# Computed values of band gap, electron affinity and ionisation energy for films with (001) faces

Calculated values of the band gap, electron affinity and ionisation energy are given below for 8 films with (001) faces. They were obtained with HSE06@PBE, using GPAW 26.7.0. The geometries had been obtained in advance by relaxation with PBEsol.

```
crystal         crystal structure    film  band gap (eV)  electron affinity (eV)  ionisation energy (eV)
HfO2(001)                  rutile   6.4 Å          5.837                    1.87                    7.71
KBrO4(001)                 I4_1/a  13.0 Å          5.196                    3.80                    9.00
ZrO2(001)                  rutile   8.1 Å          4.971                    1.42                    6.39
TeO2(001)                P4_32_12   7.4 Å          4.495                    2.46                    6.96
AgAsO2(001)                    C2  12.6 Å          3.489                    2.58                    6.07
LiInO2(001)              I4_1/amd   7.0 Å          2.316                    4.10                    6.42
TaAgS3(001)                  Pnma   6.1 Å          1.591                    4.66                    6.25
Na2CdSnS4(001)              I-42m   9.9 Å          1.282                    5.51                    6.79
```

Among the crystals listed, HfO2(001) has the largest band gap, at 5.837 eV, whereas the smallest band gap, 1.282 eV, belongs to Na2CdSnS4(001). Crystals with a larger band gap tend to have a smaller electron affinity. An exception is provided by KBrO4(001) and TeO2(001). The band gap is larger for KBrO4(001), at 5.196 eV compared with 4.495 eV, yet the electron affinity of KBrO4(001) is larger, at 3.80 eV compared with 2.46 eV.